**Work function and density of states near the Fermi level in films that contain nickel**

For 8 films that contain nickel, the work function and density of states near the Fermi level given below were calculated with HSE06, using the unnamed code. The structures used here had been relaxed previously with a separate method, r2SCAN.

\begin{tabular}{lrrrr}
\hline
crystal & crystal structure & film & work function (eV) & DOS within 0.2 eV of the Fermi level (states/eV per atom) \\
\hline
Ni2PtRu3(100) & Pmma & 7.4 Å & 5.0 & 0.851 \\
NiCuAgSn(010) & P2\_1/m & 4.3 Å & 4.3 & 0.443 \\
Ni3Sn(10-10) & P6\_3/mmc & 13.6 Å & 4.3 & 0.432 \\
Al4CoNiRu2(100) & I4/mmm & 10.4 Å & 4.8 & 0.356 \\
Al6NiCuPt2(11-20) & P3m1 & 6.2 Å & 4.7 & 0.335 \\
NiSi2(311) & fluorite & 4.9 Å & 4.8 & 0.304 \\
ZnBe6Ni(11-20) & R-3m & 5.5 Å & 5.0 & 0.287 \\
NiPdGe2(010) & P2\_1/m & 5.3 Å & 4.4 & 0.278 \\
\hline
\end{tabular}

The values show no systematic dependence of the work function on the density of states near the Fermi level.